The table lists 7 crystals of three elements. For each one it gives the band gap, effective hole mass and effective electron mass. All values were calculated with r2SCAN+D4 in VASP 6.6.1. These calculations start from structures that were already relaxed with PBE+D3(BJ).

| crystal | structure | band gap (eV) | hole mass (mₑ) | electron mass (mₑ) |
|---|---|---|---|---|
| Bi2Te2S | R-3m | 0.3 | 0.086 | 0.08 |
| Bi4Se5S | C2/m | 0.4 | 0.149 | 0.14 |
| Al2PN | P-6m2 | 0.7 | 1.204 | 0.16 |
| InSbSe3 | R3m | 0.5 | 0.402 | 0.18 |
| GaInS2 | P-6m2 | 1.4 | 0.406 | 0.19 |
| Al4Se3S | P3m1 | 1.5 | 0.490 | 0.70 |
| AgSO3 | P2_1/m | 1.6 | 2.380 | 1.01 |

In most cases, the crystal with the larger effective electron mass also has the larger band gap. InSbSe3 and Al2PN go against the trend. The effective electron mass is 0.18 mₑ for InSbSe3 and 0.16 mₑ for Al2PN. But the band gap is 0.5 eV for InSbSe3 and 0.7 eV for Al2PN, so it is smaller for InSbSe3. The band gap ranges from 0.3 eV for Bi2Te2S up to 1.6 eV for AgSO3.